**Table of band gap and volume per atom for crystals of space group Cm that contain nitrogen**

We calculate the band gap and volume per atom of 11 crystals of space group Cm that contain nitrogen with PBE in CP2K, and the table below gives the results. The formula alone gives the mean atomic mass, so this column is not a calculated result.

| crystal | band gap (eV) | volume per atom (Å³) | mean atomic mass (u) |
|---|---|---|---|
| Al3Ga2As3N2 | 0.00 | 17.685 | 47.3 |
| Ga2B3As2N3 | 0.55 | 11.343 | 36.4 |
| Ga2B3P2N3 | 1.16 | 10.552 | 27.6 |
| YSc5InN7 | 0.47 | 12.242 | 37.6 |
| Ti4SN4O | 1.73 | 17.089 | 29.6 |
| NbW3CN3 | 0.00 | 12.424 | 87.3 |
| AlGa5PN5 | 0.00 | 12.999 | 39.7 |
| Ga2B3Sb2N3 | 0.00 | 13.763 | 45.7 |
| NaLiGe4N6 | 2.32 | 12.109 | 33.7 |
| Ga5BP3N3 | 0.00 | 14.929 | 41.2 |
| ScAlGa2In2N6 | 1.19 | 13.461 | 43.8 |

With one element moving down its group, the band gap falls each time, as the series Ga2B3P2N3 1.16 eV, Ga2B3As2N3 0.55 eV, Ga2B3Sb2N3 0.00 eV shows. We see mean atomic mass and band gap move in opposite directions in most rows: a crystal with a higher mean atomic mass usually has a smaller band gap. The tendency does not hold for ScAlGa2In2N6 and YSc5InN7. Although ScAlGa2In2N6 has the higher mean atomic mass of the two, 43.8 u against 37.6 u, its band gap of 1.19 eV is larger than the 0.47 eV of YSc5InN7. Among the crystals that contain gallium, 7 in all, the mean band gap is 0.41 eV. For the rest it is 1.13 eV.